This table covers density, effective electron mass, band gap and formation energy for 12 crystals of space group P3m1. The numbers come from calculations. They were run in SIESTA with AM05.

```
crystal	density (g/cm³)	electron mass (mₑ)	band gap (eV)	formation energy (eV/atom)
TiHgN2	8.11	0.430	1.25	-0.515
La5ScO9	6.38	1.764	3.26	-3.433
Rb2KTaNb2O9	6.05	0.641	2.10	-2.612
YScGaN3	5.82	0.348	0.72	-1.426
Zn2HgS3	5.42	0.113	0.84	-0.491
YGaN2	5.27	0.209	1.40	-1.019
ScInN2	5.22	0.211	1.55	-0.964
Zn2CdS3	4.36	0.154	1.63	-0.620
InSbSe2	4.21	1.382	0.58	-0.108
AlBN2	3.31	0.494	4.06	-1.148
MgBeO2	2.81	0.398	4.36	-2.510
Si3SnO8	2.29	1.024	2.90	-2.214
```

A higher formation energy mostly goes with a smaller band gap. The link is not strict. An exception is Zn2CdS3 compared with YScGaN3. Its formation energy is higher: -0.620 eV/atom versus -1.426 eV/atom. Its band gap is larger: 1.63 eV versus 0.72 eV.

4 of the crystals contain oxygen. Their mean band gap is 3.16 eV. For the others it is 1.50 eV. The top value of the band gap belongs to MgBeO2: 4.36 eV. The bottom value belongs to InSbSe2: 0.58 eV.